For 14 crystals that contain titanium, the minimum direct gaps were calculated with PBE in VASP. The values are collected in the following table. All calculations start from structures relaxed beforehand with PBEsol. The mean atomic mass in the table is not a calculated result but follows directly from the chemical formula.

| crystal | mean atomic mass (u) | minimum direct gap (eV) |
|---|---|---|
| TiSiC2 (P6_3mc) | 25 | 1.037 |
| TiO2 (P6_222) | 27 | 3.504 |
| TiO2 (I4_1/amd) | 27 | 2.448 |
| BaCaTi2O6 (Pmm2) | 37 | 2.326 |
| Zr3TiO8 (P2/m) | 37 | 2.414 |
| HfTi3O8 (C2/m) | 38 | 1.966 |
| BaSrTi2O6 (Amm2) | 42 | 2.311 |
| TiWO5 (I4mm) | 45 | 0.739 |
| HfTiO4 (P-42_1m) | 48 | 2.461 |
| Ba2TiSnO6 (P4/mmm) | 54 | 2.106 |
| Hf3TiO8 (I-42m) | 59 | 3.547 |
| Ba2HfTiO6 (P4mm) | 60 | 2.553 |
| ZrTiPb2O6 (R3m) | 65 | 2.767 |
| Cs2TiCu2Se4 (P4_2/mcm) | 84 | 1.632 |

Among these crystals, Hf3TiO8 has the largest minimum direct gap, at 3.547 eV, and TiWO5 the smallest, at 0.739 eV. Within this set, the minimum direct gap does not follow the mean atomic mass in any clear way.